For 18 crystals that contain nickel we list here the density and Poisson's ratio, which were obtained from calculations with r2SCAN, carried out in VASP 6.6.1.

```
crystal                density (g/cm³)  Poisson's ratio
NiP2 (Pa-3)                       4.99            0.203
ZrNiSi (Pnma)                     6.63            0.243
ScNiBi (half-Heusler)             8.65            0.245
HfNiSi (half-Heusler)             9.30            0.254
Mg3Ni (Cu3Au type)                3.16            0.282
Al3Ni5 (Cmmm)                     6.85            0.299
NiRu (P4/mmm)                    10.98            0.305
MgNi2Sn (Heusler)                 7.58            0.315
MnNi (CsCl type)                  7.59            0.326
VNiSi (half-Heusler)              5.66            0.349
NiF2 (P4_2/mnm)                   4.86            0.352
Cd3Ni (Cu3Au type)                9.33            0.359
GaNi (CsCl type)                  8.95            0.369
NiO (P4_2/mmc)                    6.40            0.371
MnNi2Si (Heusler)                 7.32            0.390
NiIr3Si8 (Pm-3m)                  8.12            0.391
NiS (P4_2/mmc)                    4.83            0.394
NiSe (P4_2/mmc)                   6.18            0.420
```

The Poisson's ratios range from 0.203 for NiP2 up to 0.420 for NiSe. No clear connection between the Poisson's ratio and the density can be made out in this table. In the series NiO 0.371, NiS 0.394, NiSe 0.420, where only one element changes as one moves down a group of the periodic table, the Poisson's ratio rises at each step.